Listed here are 9 crystals that contain zinc with their elastic constant C44, Young's modulus and elastic constant C12. The values were calculated with MACE-MPA-0, using MACE.

| crystal | C44 (GPa) | Young's modulus (GPa) | C12 (GPa) |
|---|---|---|---|
| ZnSiS3 (R3c) | 3.1 | 32.9 | 72 |
| Zn2Ge (antifluorite) | 16.4 | 19.0 | 60 |
| Zn2SeO (P3m1) | 19.0 | 45.4 | 71 |
| ZnS (R3m) | 26.2 | 80.5 | 55 |
| Zn5CuO6 (P3m1) | 28.1 | 92.7 | 115 |
| MgTiZnSnO6 (R3) | 37.4 | 140.3 | 103 |
| Zn2In2O5 (P6_3/mmc) | 44.7 | 119.2 | 141 |
| ZnAlNi6C2 (P4/mmm) | 47.2 | 179.9 | 110 |
| Zn2AlCu5 (I4/mmm) | 78.9 | 107.0 | 100 |

No crystal in the table exceeds the elastic constant C44 of Zn2AlCu5, which is 78.9 GPa, and none falls below that of ZnSiS3, which is 3.1 GPa. Crystals with a higher Young's modulus tend to have a higher elastic constant C44 as well, although the relation is not strict. Compared with Zn2AlCu5, MgTiZnSnO6 has the higher Young's modulus (140.3 GPa against 107.0 GPa) and yet the lower elastic constant C44 (37.4 GPa against 78.9 GPa).